We start with a table of 11 crystals of space group Cm that contain oxygen. Its columns show the maximum zone-centre phonon frequency without LO shift, volume per atom and density, each calculated with MACE at the MACE-MPA-0 level. Bear in mind that these calculations cannot show whether every one of these crystals can be made. Some of them exist only on paper.

```
crystal        max. phonon at Γ, no LO shift (cm⁻¹)  volume per atom (Å³)  density (g/cm³)
FeRuBi2O6                                       549                  13.6             8.21
LuIn3O6                                         602                  13.8             7.42
Na3Cu5O4                                        629                  14.4             4.34
Ta3NbO8                                         640                  13.5             7.82
LaSb3O8                                         777                  13.8             6.34
Sc2TiSiO7                                       924                  12.7             3.31
Mg2MoSiO7                                       931                  12.4             3.45
Sc4HfSi2GeO14                                   995                  12.8             4.18
Ga2SiGeO7                                      1001                  11.4             4.67
In2SiGeO7                                      1009                  12.9             5.16
Al2SiGeO7                                      1081                  10.8             3.73
```

Broadly speaking, where the volume per atom is larger, the maximum zone-centre phonon frequency without LO shift is lower. Compare In2SiGeO7 with Mg2MoSiO7. Although In2SiGeO7 has the larger volume per atom of the two (12.9 Å³ and 12.4 Å³), its maximum zone-centre phonon frequency without LO shift of 1009 cm⁻¹ is higher than the 931 cm⁻¹ of Mg2MoSiO7. Only one element differs along the series Al2SiGeO7 1081 cm⁻¹, Ga2SiGeO7 1001 cm⁻¹, In2SiGeO7 1009 cm⁻¹, each time taking the next element down the same group, but the maximum zone-centre phonon frequency without LO shift follows no single direction.